What follows is a table of volume per atom, minimum optical phonon frequency and maximum zone-centre phonon frequency without LO shift for 13 crystals of three elements, computed with PET-OMat-S in UPET. I should add that the mean atomic mass was not calculated in the runs. You get it from the formula alone.

```
crystal,volume per atom (Å³),min. optical phonon at Γ (cm⁻¹),mean atomic mass (u),"max. phonon at Γ, no LO shift (cm⁻¹)"
ZrVSe4 (P4/mmm),22.100,-47,76.3,185
Co2NiPt3 (P-3m1),13.495,-52,127.0,211
Cu5AuSn6 (P-3m1),20.108,40,102.2,218
ScNbGa2 (P4/mmm),17.555,117,69.3,239
MgMnTe2 (R3m),33.325,36,83.6,244
Co2NiIr (Pmm2),11.922,119,92.2,259
Ni3Pt3Si2 (Pmmm),12.899,36,102.2,325
AlGa2As3 (R3),23.714,59,65.2,342
Co3PdSi8 (C2/m),13.569,78,42.3,390
K3GaP2 (C2/c),37.809,26,41.5,468
Y3MnO6 (P-62m),17.263,-158,41.8,562
Cu6Br3N (Fm-3m),17.479,-60,63.5,562
InB3N4 (P-6m2),10.651,-584,25.4,1228
```

Of the crystals in the table, InB3N4 has the highest maximum zone-centre phonon frequency without LO shift (1228 cm⁻¹) and ZrVSe4 the lowest maximum zone-centre phonon frequency without LO shift (185 cm⁻¹). The mean atomic mass and the maximum zone-centre phonon frequency without LO shift mostly move in opposite directions here, with a higher mean atomic mass usually meaning a lower maximum zone-centre phonon frequency without LO shift. The tendency does not hold for Ni3Pt3Si2 and ZrVSe4. Although Ni3Pt3Si2 has a higher mean atomic mass (102.2 u against 76.3 u), its maximum zone-centre phonon frequency without LO shift (325 cm⁻¹) is higher than that of ZrVSe4 (185 cm⁻¹). When you read the phonon frequencies below, look out for negative values. They stand for imaginary frequencies, and they tell us that the structure is not stable as it is.